**Crystals of space group Pm that contain selenium: lattice parameter b and formation energy**

Listed below are 9 crystals of space group Pm that contain selenium together with their lattice parameter b and formation energy, as calculated in SevenNet at the SevenNet-0+D3(BJ) level.

| crystal | b (Å) | formation energy (eV/atom) |
|---|---|---|
| Sb4SeS3I4 | 4.057 | -0.54 |
| Sb4Se3SI4 | 4.082 | -0.51 |
| Sb8Se3S9 | 3.877 | -0.37 |
| Bi2Sb2TeSe2S3 | 4.071 | -0.32 |
| Bi4Sb4Te5SeS6 | 4.136 | -0.28 |
| CdHg5SeS5 | 4.220 | -0.27 |
| CdHg5Se3S3 | 4.274 | -0.26 |
| CdHg5Se5S | 4.325 | -0.25 |
| Sb4Te3Se3 | 4.162 | -0.21 |

As a general trend, a crystal with a higher formation energy tends to have a larger lattice parameter b too. Compare Sb4Te3Se3 with CdHg5Se3S3. The formation energy is -0.21 eV/atom for Sb4Te3Se3 and -0.26 eV/atom for CdHg5Se3S3, so Sb4Te3Se3 has the higher formation energy, but its lattice parameter b is smaller: 4.162 Å against 4.274 Å. Of the crystals listed, CdHg5Se5S has the largest lattice parameter b (4.325 Å) and Sb8Se3S9 the smallest (3.877 Å).